In this exercise we work with 9 films that contain arsenic, whose ionisation energy and minimum direct gap were computed at the HSE06@PBE level in GPAW 26.7.0. All geometries come from an earlier relaxation with PBE.

```
crystal            crystal structure    film  ionisation energy (eV)  minimum direct gap (eV)
GaAs(110)                zinc blende  22.4 Å                     5.2                      1.1
AlInAs2(11-20)                   R3m   6.3 Å                     5.5                      1.2
AlInAsP(11-20)                   R3m  10.3 Å                     5.5                      1.7
Ga5InAs3P3(10-10)               P31m  12.0 Å                     5.5                      1.9
AlGa2As2P(100)                  Imm2   8.0 Å                     5.6                      2.0
AlGaInAs3(010)                    Cm   4.2 Å                     5.7                      2.5
Al2Ga3AsP4(100)                 Imm2   7.9 Å                     5.9                      2.0
Al3AsP2(010)                    Imm2  11.8 Å                     5.9                      2.4
Cd2As2O7(110)                   C2/m   5.6 Å                     8.8                      3.8
```

If the rows are compared pairwise, the one with the higher ionisation energy usually also has the larger minimum direct gap. Al2Ga3AsP4(100) runs against this trend. Its ionisation energy is higher than that of AlGaInAs3(010) (5.9 eV against 5.7 eV), yet its minimum direct gap is smaller (2.0 eV against 2.5 eV). Of all entries, Cd2As2O7(110) shows the largest minimum direct gap (3.8 eV), while GaAs(110) shows the smallest (1.1 eV).